The table below lists the minimum optical phonon frequency and maximum zone-centre phonon frequency without LO shift of 8 crystals of space group P-6m2, calculated at the PET-OMat-S level with UPET.

```
crystal    min. optical phonon at Γ (cm⁻¹)  max. phonon at Γ, no LO shift (cm⁻¹)
BaMn2CdO6                           -253.5                                645.66
InCu4Bi                              -51.6                                168.14
LiTaNCl                               16.4                                573.18
Co3Au3Sn2                             35.8                                215.43
Zr3HfN4                               53.1                                622.71
Ta5MoN6                               62.6                                608.55
Cu2AuSn                               83.8                                231.95
CoCu2Sn                              103.7                                276.78
```

The minimum optical phonon frequency shows no clear dependence on the maximum zone-centre phonon frequency without LO shift in these results. BaMn2CdO6 shows the highest maximum zone-centre phonon frequency without LO shift in the table, at 645.66 cm⁻¹, whilst InCu4Bi shows the lowest, at 168.14 cm⁻¹. For the 3 entries that contain copper, the mean maximum zone-centre phonon frequency without LO shift is 225.62 cm⁻¹. The remaining entries have a mean of 533.11 cm⁻¹. The phonon table reports imaginary frequencies as negative numbers. A structure showing such a value is not stable in the form considered.